Here we look at 10 crystals of three elements. The table shows their mean nearest-neighbour distance and density. We calculated these values with PW91, using SIESTA. The mean atomic mass was not computed by the program. It is simply worked out from the formula.

| crystal | structure | mean atomic mass (u) | mean nearest-neighbour distance (Å) | density (g/cm³) |
|---|---|---|---|---|
| La6MgPb | Cm | 133.12 | 3.455 | 6.457 |
| Zr4ZnPt | C2/m | 104.23 | 2.900 | 8.566 |
| Ta3Nb2Ru3 | R-3m | 128.98 | 2.759 | 12.671 |
| CsCaF3 | cubic perovskite | 46.00 | 2.472 | 4.014 |
| Na3ClO | Pm-3m | 24.08 | 2.463 | 2.123 |
| GaAlP2 | P3m1 | 39.66 | 2.393 | 3.110 |
| Hf4CN2 | Cmme | 107.71 | 2.250 | 13.001 |
| YTaO4 | P2/c | 55.64 | 1.989 | 7.372 |
| LiNbO3 | R-3 | 29.57 | 1.955 | 4.284 |
| TaNbO5 | I4mm | 50.55 | 1.914 | 4.397 |

Which crystal has the highest density? The answer is Hf4CN2, with 13.001 g/cm³. The lowest density is found for Na3ClO, with 2.123 g/cm³. The density and the mean atomic mass tend to move together. Where the density is higher, the mean atomic mass is usually higher too. A few crystals may not follow this. Here is one exception. The density of Zr4ZnPt is 8.566 g/cm³, and that of La6MgPb is 6.457 g/cm³. So Zr4ZnPt has the higher density. But the mean atomic mass of Zr4ZnPt is lower: 104.23 u, compared with 133.12 u for La6MgPb. Why is La6MgPb less dense than Zr4ZnPt? Its atoms are heavier, so that is not the answer. The answer is space. Each atom of La6MgPb has 34.23 Å³, while each atom of Zr4ZnPt has 20.20 Å³. Density is mean atomic mass over volume per atom, and here the volume wins. Let us compare averages. The 4 crystals that contain oxygen have a mean density of 4.544 g/cm³. The rest have a mean density of 7.970 g/cm³.